### Crystals that contain sulfur: mean nearest-neighbour distance and formation energy

The following values of the mean nearest-neighbour distance and formation energy refer to 17 crystals that contain sulfur and were obtained from PBEsol calculations performed with the unnamed code.

```json
[
  {"crystal": "Cu2B2Te3S", "structure": "C2", "mean nearest-neighbour distance (Å)": 2.1460, "formation energy (eV/atom)": 0.0444},
  {"crystal": "WS3", "structure": "P4/nmm", "mean nearest-neighbour distance (Å)": 2.2101, "formation energy (eV/atom)": -0.0756},
  {"crystal": "SnSb2Te2S2", "structure": "R-3m", "mean nearest-neighbour distance (Å)": 2.8948, "formation energy (eV/atom)": -0.1308},
  {"crystal": "AuBiS2", "structure": "P-6m2", "mean nearest-neighbour distance (Å)": 2.3967, "formation energy (eV/atom)": -0.1493},
  {"crystal": "Ge8Te4Se3S", "structure": "C2/m", "mean nearest-neighbour distance (Å)": 2.8015, "formation energy (eV/atom)": -0.1551},
  {"crystal": "NiCuSeS", "structure": "P3m1", "mean nearest-neighbour distance (Å)": 2.2414, "formation energy (eV/atom)": -0.1989},
  {"crystal": "ZnAu2SnSe3S", "structure": "Cm", "mean nearest-neighbour distance (Å)": 2.4236, "formation energy (eV/atom)": -0.2113},
  {"crystal": "InTlTeS4", "structure": "I-4", "mean nearest-neighbour distance (Å)": 2.5330, "formation energy (eV/atom)": -0.2307},
  {"crystal": "NiCuS2", "structure": "P3m1", "mean nearest-neighbour distance (Å)": 2.1730, "formation energy (eV/atom)": -0.2784},
  {"crystal": "SnS2", "structure": "I-42d", "mean nearest-neighbour distance (Å)": 2.4121, "formation energy (eV/atom)": -0.3258},
  {"crystal": "AgGaS2", "structure": "R3m", "mean nearest-neighbour distance (Å)": 2.4156, "formation energy (eV/atom)": -0.3849},
  {"crystal": "Zn2Cd2TeS3", "structure": "R3m", "mean nearest-neighbour distance (Å)": 2.4250, "formation energy (eV/atom)": -0.5698},
  {"crystal": "ZnS", "structure": "P3m1", "mean nearest-neighbour distance (Å)": 2.3193, "formation energy (eV/atom)": -0.8296},
  {"crystal": "MgCd3S4", "structure": "I-42m", "mean nearest-neighbour distance (Å)": 2.4750, "formation energy (eV/atom)": -0.8383},
  {"crystal": "TiCr3S6", "structure": "R3", "mean nearest-neighbour distance (Å)": 2.3303, "formation energy (eV/atom)": -0.9198},
  {"crystal": "Al2W2S5O3", "structure": "Imm2", "mean nearest-neighbour distance (Å)": 2.0680, "formation energy (eV/atom)": -1.2667},
  {"crystal": "Nd2TeS2", "structure": "P-3m1", "mean nearest-neighbour distance (Å)": 2.8488, "formation energy (eV/atom)": -1.8805}
]
```

For this set of crystals, knowing the mean nearest-neighbour distance gives little indication of the formation energy.

Calculations of this kind do not establish whether all of these crystals can be made, and some of them exist only on paper.